**Formation energy and volume per atom of crystals that contain sulfur**

For this table I ran MACE 0.3.16 with MACE-MPA-0 on 11 crystals that contain sulfur and took their formation energy and volume per atom from the output. I added the mean atomic mass for comparison, but it comes straight from the formula rather than from the calculations.

```
crystal       structure  mean atomic mass (u)  formation energy (eV/atom)  volume per atom (Å³)
Hg7Se5S2            R3m                   133                     -0.1885                 29.92
CdHgS2              R3m                    94                     -0.3904                 26.73
SnPb3S4          P4/mmm                   109                     -0.5053                 26.70
Ba3In2S3O3         Imm2                    71                     -1.7355                 24.21
TiCrCuS4           Ima2                    42                     -0.9061                 17.78
WS2              P2_1/c                    83                     -0.3790                 17.44
ZrHf3Te2S2O4         P1                    84                     -2.3047                 16.78
CaCuSO             Pmmm                    38                     -1.2846                 16.72
LuTiSO2          P4/mmm                    57                     -2.3841                 14.32
SrPbS2O8         Pmc2_1                    41                     -2.0138                 13.71
Cu2SO5             C2/m                    30                     -1.0903                 12.50
```

I see a general trend: a higher formation energy usually comes with a larger volume per atom. One case that goes against this is Cu2SO5 and ZrHf3Te2S2O4: Cu2SO5 has the higher formation energy of the two (-1.0903 eV/atom against -2.3047 eV/atom), yet its volume per atom of 12.50 Å³ is smaller than the 16.78 Å³ of ZrHf3Te2S2O4. The same happens with WS2 and SnPb3S4. The formation energy is -0.3790 eV/atom for WS2 and -0.5053 eV/atom for SnPb3S4, so the formation energy of WS2 is higher, and still the volume per atom of WS2 (17.44 Å³) is smaller than that of SnPb3S4 (26.70 Å³).

Calculations of this kind do not tell us whether all of these crystals can actually be made, and some of them exist only on paper.